## Table of band gaps for crystals of space group Cm

I calculated the band gaps of 9 crystals of space group Cm with revPBE, using Quantum ESPRESSO 7.5, and put the results in the table below. The crystal structures come from a prior PBEsol relaxation. The average atomic mass is fixed by the formula, so it doesn't depend on the calculations.

```
crystal	mean atomic mass (u)	band gap (eV)
Sc3Al3In2N8	34.8	1.700
Si7Sn	39.4	0.195
YScGaN3	40.9	0.860
MgZn3CdO5	41.3	0.853
MgGa2In2CdO8	45.3	1.547
Ga5InN6	45.6	1.363
HfNbAs4	95.2	0.000
HfMoAs4	95.7	0.000
In5Ag3Au2Bi2	142.5	0.000
```

The mean band gap is 1.308 eV among the 3 crystals that contain nitrogen, against 0.432 eV among those that don't. Crystals with a higher mean atomic mass mostly have a smaller band gap, though not in every case. It doesn't hold for every pair. For MgGa2In2CdO8 I get a mean atomic mass of 45.3 u and a band gap of 1.547 eV, for Si7Sn a mean atomic mass of 39.4 u and a band gap of 0.195 eV, so MgGa2In2CdO8 has the higher mean atomic mass but its band gap is larger.